Using PBEsol as implemented in ABINIT 10.8.3, we computed the density, formation energy, lattice parameter a and band gap of 9 crystals of space group P3m1 that contain nitrogen, and the table shows them side by side.

```
crystal,density (g/cm³),formation energy (eV/atom),a (Å),band gap (eV)
MgGeN2,4.33,-0.49,3.21,0.260
YGaN2,5.30,-0.94,3.52,0.957
Al2GaP2N,3.28,-0.48,3.60,0.000
CuBiNF,7.61,-0.21,3.37,0.456
YScInN3,6.36,-1.25,3.32,1.121
LuCuIN,8.12,-0.87,3.72,1.144
Ga2AsN,5.70,-0.11,3.57,0.000
ScBN2,3.49,-0.84,3.04,1.956
AlBN2,3.32,-1.07,2.85,3.996
```

Sorting the table by band gap reveals a broad trend: crystals with a larger band gap mostly have a lower formation energy. One pair that goes against it is ScBN2 and YGaN2. Although ScBN2 has the larger band gap, 1.956 eV compared with 0.957 eV, its formation energy of −0.84 eV/atom is higher than the −0.94 eV/atom of YGaN2. Across the table, formation energies run from −1.25 eV/atom for YScInN3 to −0.11 eV/atom for Ga2AsN.